## Table of defect formation energy and density of states near the Fermi level for point defects in crystals that contain vanadium

The table covers 12 point defects in crystals that contain vanadium. Its columns give the defect formation energy and density of states near the Fermi level. Every value comes from a calculation with r2SCAN in VASP 6.6.1.

| crystal | crystal structure | defect | defect formation energy (eV) | DOS within 0.4 eV of the Fermi level (states/eV per atom) |
|---|---|---|---|---|
| ZrV2 | cubic Laves | V-on-Zr antisite, cell of 24 atoms | 0.567 | 1.840 |
| Ta3Nb4VN8 | Cm | Nb vacancy (site 3 of 4), cell of 31 atoms | 3.668 | 0.215 |
| VSi2 | P6_422 | V-on-Si antisite, cell of 27 atoms | 2.333 | 0.447 |
| VIr3 | Cu3Au type | Ir-on-V antisite, cell of 32 atoms | 3.380 | 0.672 |
| TaNb3VN5 | P3m1 | N vacancy (site 4 of 5), cell of 39 atoms | 4.870 | 0.190 |
| V6WN7 | R-3 | N interstitial, cell of 29 atoms | 4.066 | 0.478 |
| TiVSi2Ge2 | F222 | Ge-on-Ti antisite, cell of 36 atoms | 5.281 | 0.398 |
| VWSi2Ge2 | Amm2 | Ge-on-V antisite, cell of 36 atoms | 4.554 | 0.288 |
| V3Ir | Pm-3n | V-on-Ir antisite, cell of 32 atoms | -0.316 | 0.723 |
| TaVN2 | P-6 | V vacancy (site 2 of 3), cell of 35 atoms | 5.146 | 0.273 |
| V3Si | Pm-3n | V-on-Si antisite, cell of 32 atoms | -0.300 | 1.103 |
| V15Ru | Pm-3m | V vacancy (site 2 of 4), cell of 31 atoms | 2.186 | 1.340 |

In defect formation energy, the Ge-on-Ti antisite in TiVSi2Ge2 leads the table with 5.281 eV. The V-on-Ir antisite in V3Ir comes last with -0.316 eV. The density of states near the Fermi level tends to fall as the defect formation energy rises. It is mostly lower where the defect formation energy is higher. The Ge-on-Ti antisite in TiVSi2Ge2 is an exception. Its defect formation energy is higher than that of the Nb vacancy in Ta3Nb4VN8, 5.281 eV against 3.668 eV. Yet its density of states near the Fermi level is higher, 0.398 states/eV per atom against 0.215 states/eV per atom.

Defect energies refer to exchange of atoms with the pure elements. The defects are neutral.